### Crystals of space group Fm-3m, calculated density, formation energy, volume per atom and net spin moment per atom

The table lists the density, formation energy, volume per atom and net spin moment per atom of 8 crystals of space group Fm-3m, calculated with PBE in the unnamed code.

| crystal | density (g/cm³) | formation energy (eV/atom) | volume per atom (Å³) | net moment per atom (μB) |
|---|---|---|---|---|
| Ni8CN | 7.91 | 0.144 | 10.4 | 0.272 |
| MnNi6Se8 | 6.90 | -0.196 | 16.7 | 0.182 |
| K3MoI6 | 3.49 | -0.992 | 46.4 | 0.300 |
| Cs3FeF6 | 4.23 | -2.583 | 22.3 | 0.500 |
| K3MoBr6 | 3.10 | -1.299 | 37.2 | 0.300 |
| TiRuPb2O6 | 8.73 | -1.612 | 12.5 | 0.200 |
| K3MoCl6 | 2.24 | -1.539 | 31.6 | 0.300 |
| K3MoF6 | 2.85 | -2.592 | 19.1 | 0.300 |

As a rule, the density is lower where the volume per atom is larger. K3MoI6 and K3MoCl6 run against the tendency. K3MoI6 has the larger volume per atom, 46.4 Å³ against 31.6 Å³, yet the higher density, 3.49 g/cm³ against 2.24 g/cm³.

K3MoI6 takes up more volume per atom than K3MoCl6 but is still denser, since its mean atomic mass of 97 u exceeds the 43 u of K3MoCl6. The volume per atom ranges from 10.4 Å³ for Ni8CN to 46.4 Å³ for K3MoI6. Mean volume per atom: 33.6 Å³ for the 4 crystals that contain potassium, 15.5 Å³ for the rest.